For 13 silicon vacancies, the maximum shift of a host atom, outward shift of the neighbours and gap between filled and empty levels were calculated with VASP at the PBE level. The results are given in the table.

```json
[
  {"crystal": "Si11Ge", "crystal structure": "P3m1", "defect": "Si vacancy (site 1 of 11), cell of 47 atoms", "max. shift of a host atom (Å)": 0.68, "mean outward shift of neighbours (Å)": 0.417, "gap between filled and empty levels (eV)": 0.50},
  {"crystal": "VInSi2O8", "crystal structure": "I-4m2", "defect": "Si vacancy (site 1 of 2), cell of 35 atoms", "max. shift of a host atom (Å)": 0.70, "mean outward shift of neighbours (Å)": 0.235, "gap between filled and empty levels (eV)": 0.69},
  {"crystal": "Si2Ge", "crystal structure": "Cm", "defect": "Si vacancy (site 2 of 8), cell of 23 atoms", "max. shift of a host atom (Å)": 0.87, "mean outward shift of neighbours (Å)": 0.220, "gap between filled and empty levels (eV)": 0.04},
  {"crystal": "Si2CN4", "crystal structure": "Aea2", "defect": "Si vacancy, cell of 27 atoms", "max. shift of a host atom (Å)": 1.13, "mean outward shift of neighbours (Å)": 0.217, "gap between filled and empty levels (eV)": 0.11},
  {"crystal": "LuTaSi2O8", "crystal structure": "I-4", "defect": "Si vacancy (site 1 of 2), cell of 23 atoms", "max. shift of a host atom (Å)": 0.17, "mean outward shift of neighbours (Å)": 0.146, "gap between filled and empty levels (eV)": 0.67},
  {"crystal": "Si2GeSn3N8", "crystal structure": "Pm", "defect": "Si vacancy (site 2 of 2), cell of 27 atoms", "max. shift of a host atom (Å)": 0.33, "mean outward shift of neighbours (Å)": 0.141, "gap between filled and empty levels (eV)": 0.00},
  {"crystal": "Lu2Si2O7", "crystal structure": "C2/m", "defect": "Si vacancy, cell of 32 atoms", "max. shift of a host atom (Å)": 0.48, "mean outward shift of neighbours (Å)": 0.140, "gap between filled and empty levels (eV)": 0.34},
  {"crystal": "Si3Ge2SnN8", "crystal structure": "C2", "defect": "Si vacancy (site 2 of 2), cell of 27 atoms", "max. shift of a host atom (Å)": 0.30, "mean outward shift of neighbours (Å)": 0.105, "gap between filled and empty levels (eV)": 0.00},
  {"crystal": "ZrPtSi", "crystal structure": "Pnma", "defect": "Si vacancy, cell of 23 atoms", "max. shift of a host atom (Å)": 0.13, "mean outward shift of neighbours (Å)": -0.054, "gap between filled and empty levels (eV)": 0.00},
  {"crystal": "BaSi2", "crystal structure": "Pnma", "defect": "Si vacancy (site 3 of 3), cell of 23 atoms", "max. shift of a host atom (Å)": 0.18, "mean outward shift of neighbours (Å)": -0.086, "gap between filled and empty levels (eV)": 0.15},
  {"crystal": "Si2GeSn", "crystal structure": "P-4m2", "defect": "Si vacancy, +2.4% biaxial strain in the (001) plane, cell of 31 atoms", "max. shift of a host atom (Å)": 0.38, "mean outward shift of neighbours (Å)": -0.223, "gap between filled and empty levels (eV)": 0.00},
  {"crystal": "Si4Ge3Sn", "crystal structure": "R3m", "defect": "Si vacancy (site 3 of 4), cell of 31 atoms", "max. shift of a host atom (Å)": 0.33, "mean outward shift of neighbours (Å)": -0.293, "gap between filled and empty levels (eV)": 0.00},
  {"crystal": "Si7Sn", "crystal structure": "Pm", "defect": "Si vacancy (site 6 of 14), cell of 31 atoms", "max. shift of a host atom (Å)": 2.31, "mean outward shift of neighbours (Å)": -0.610, "gap between filled and empty levels (eV)": 0.00}
]
```

A larger outward shift of the neighbours is, in most cases, accompanied by a larger gap between filled and empty levels. Not every pair fits. For the Si vacancy in Si2GeSn3N8 the outward shift of the neighbours is 0.141 Å and the gap between filled and empty levels is 0.00 eV. For the Si vacancy in BaSi2 they are -0.086 Å and 0.15 eV. The gap between filled and empty levels of the Si vacancy in Si2GeSn3N8 is smaller, although its outward shift of the neighbours is larger.

For the Si vacancy in Si2Ge relative to the Si vacancy in Lu2Si2O7, too, the tendency is not observed. With 0.220 Å against 0.140 Å, the outward shift of the neighbours of the Si vacancy in Si2Ge is larger, whereas its gap between filled and empty levels of 0.04 eV is smaller than the value of 0.34 eV found for the Si vacancy in Lu2Si2O7. The mean gap between filled and empty levels is 0.57 eV for the 3 crystals that contain oxygen and 0.08 eV for those that do not. For the Si vacancy in Si2GeSn3N8 and the Si vacancy in Lu2Si2O7, the outward shift of the neighbours is nearly identical (0.141 Å and 0.140 Å), but the gap between filled and empty levels differs markedly (0.00 eV and 0.34 eV).